The table below lists 8 crystals that contain caesium with their volume per atom and band gap, all calculated with r2SCAN in the unnamed code.

```
crystal      structure  volume per atom (Å³)  band gap (eV)
CsWSbO6           Imma                 15.22            3.2
Cs3Bi2Br9        P-3m1                 39.70            2.9
CsH          rock salt                 32.45            2.7
Cs2Se         P6_3/mmc                 41.80            2.5
CsLuS2            R-3m                 27.81            2.4
Cs2O              Pnma                 30.98            2.1
CsRbTi4P2C2       I4mm                 24.00            0.0
CsTi2PC           P4mm                 24.62            0.0
```

The largest volume per atom in the table belongs to Cs2Se (41.80 Å³). The smallest volume per atom belongs to CsWSbO6 (15.22 Å³). If we compare the band gap with the volume per atom, no consistent pattern appears for these crystals.